## Crystals that contain scandium compared by elastic constant C11 and maximum zone-centre phonon frequency without LO shift

For 11 crystals that contain scandium, the elastic constant C11 and maximum zone-centre phonon frequency without LO shift below were computed with PBEsol using VASP 6.6.1.

| crystal | structure | C11 (GPa) | max. phonon at Γ, no LO shift (cm⁻¹) |
|---|---|---|---|
| YScAl2O6 | P4/mmm | 406.97 | 874.70 |
| Sc2TiBiO6 | R3 | 261.70 | 619.29 |
| Sc2Ni3S2 | R-3m | 174.98 | 404.51 |
| ScAlAs2 | P-4m2 | 96.46 | 333.37 |
| ScZn2Ni | Heusler | 123.96 | 287.78 |
| YSc5N6 | P4/mmm | 404.52 | 608.89 |
| ScAlCu2O4 | P-3m1 | 230.82 | 760.47 |
| ScTaO4 | I-4m2 | 399.31 | 676.37 |
| Sc3GaAs4 | P3m1 | 85.34 | 275.22 |
| YScAlN3 | P3m1 | 371.91 | 659.48 |
| ScGaB2N4 | P-42m | 315.16 | 870.84 |

At the extremes of maximum zone-centre phonon frequency without LO shift stand YScAl2O6 with 874.70 cm⁻¹ and Sc3GaAs4 with 275.22 cm⁻¹. In most pairs of crystals, the one with the higher maximum zone-centre phonon frequency without LO shift also has the higher elastic constant C11. Compare ScAlCu2O4 and YSc5N6: the maximum zone-centre phonon frequency without LO shift is 760.47 cm⁻¹ against 608.89 cm⁻¹, so higher for ScAlCu2O4, but the elastic constant C11 of ScAlCu2O4, 230.82 GPa, is lower than the 404.52 GPa of YSc5N6. For the 4 crystals that contain oxygen, the maximum zone-centre phonon frequency without LO shift averages 732.71 cm⁻¹. For the others it averages 491.44 cm⁻¹. Similar in maximum zone-centre phonon frequency without LO shift, at 619.29 cm⁻¹ and 608.89 cm⁻¹, Sc2TiBiO6 and YSc5N6 differ clearly in elastic constant C11, at 261.70 GPa and 404.52 GPa.